Calculated maximum zone-centre phonon frequency without LO shift, mean nearest-neighbour distance and density of crystals that contain oxygen

Table 1 lists the maximum zone-centre phonon frequency without LO shift, mean nearest-neighbour distance and density of 9 crystals that contain oxygen, calculated at the SevenNet-0 level with SevenNet.

| crystal | max. phonon at Γ, no LO shift (cm⁻¹) | mean nearest-neighbour distance (Å) | density (g/cm³) |
|---|---|---|---|
| ZrHf3O8 (P-4m2) | 637.9 | 2.0722 | 9.2 |
| ZrHf2SnO8 (Amm2) | 677.5 | 2.0608 | 8.3 |
| HfZnO3 (R-3) | 634.2 | 2.0463 | 8.2 |
| Hf3VO8 (Cmmm) | 733.7 | 2.0258 | 8.1 |
| LaAl2Bi5O12 (Cm) | 714.5 | 2.0314 | 7.7 |
| CuRhO2 (R-3m) | 586.8 | 1.9061 | 6.8 |
| HfSi2SnO8 (Immm) | 871.2 | 1.8530 | 6.5 |
| Sr2PbO3 (Immm) | 452.9 | 2.3230 | 6.5 |
| WSiGeO6 (P2) | 1032.8 | 1.6984 | 3.8 |

Crystals with a higher maximum zone-centre phonon frequency without LO shift tend to have a smaller mean nearest-neighbour distance. For ZrHf2SnO8 and CuRhO2, the trend does not hold: the maximum zone-centre phonon frequency without LO shift is 677.5 cm⁻¹ for ZrHf2SnO8 and 586.8 cm⁻¹ for CuRhO2, whereas the mean nearest-neighbour distance is 2.0608 Å and 1.9061 Å, respectively, so the mean nearest-neighbour distance of ZrHf2SnO8 is larger.